# Elastic constant C11, product of resistivity and mean free path, lattice parameter c and basal-plane Drude plasma energy of crystals of space group P4/nmm that contain germanium

This covers 7 crystals of space group P4/nmm that contain germanium. For each one the table gives elastic constant C11, product of resistivity and mean free path, lattice parameter c and basal-plane Drude plasma energy, calculated with r2SCAN in the unnamed plane-wave code.

| crystal | C11 (GPa) | resistivity × mean free path (×10⁻¹⁶ Ω m²) | c (Å) | basal-plane Drude plasma energy (eV) |
|---|---|---|---|---|
| MoSiGe | 372.96 | 62.91 | 8.0254 | 2.011 |
| TaRuGe | 237.95 | 11.81 | 6.2825 | 4.427 |
| NaZnGe | 62.85 | 16.86 | 7.5045 | 5.853 |
| TiRuGe | 216.77 | 21.99 | 6.0413 | 3.405 |
| VSiGe | 239.03 | 12.49 | 7.9909 | 4.971 |
| RuSiGe | 263.17 | 24.71 | 5.3624 | 3.118 |
| WSiGe | 403.48 | 50.21 | 8.0103 | 2.518 |

Crystals with a higher elastic constant C11 mostly have a lower basal-plane Drude plasma energy. It's a tendency, not a rule. It doesn't hold for every pair. VSiGe has an elastic constant C11 of 239.03 GPa and TiRuGe one of 216.77 GPa. Still, the basal-plane Drude plasma energy of VSiGe (4.971 eV) is higher than that of TiRuGe (3.405 eV). For elastic constant C11, WSiGe is at the top with 403.48 GPa. NaZnGe is at the bottom with 62.85 GPa. Group the crystals by whether they contain silicon. The 4 that do have a mean elastic constant C11 of 319.66 GPa. The others come to 172.52 GPa.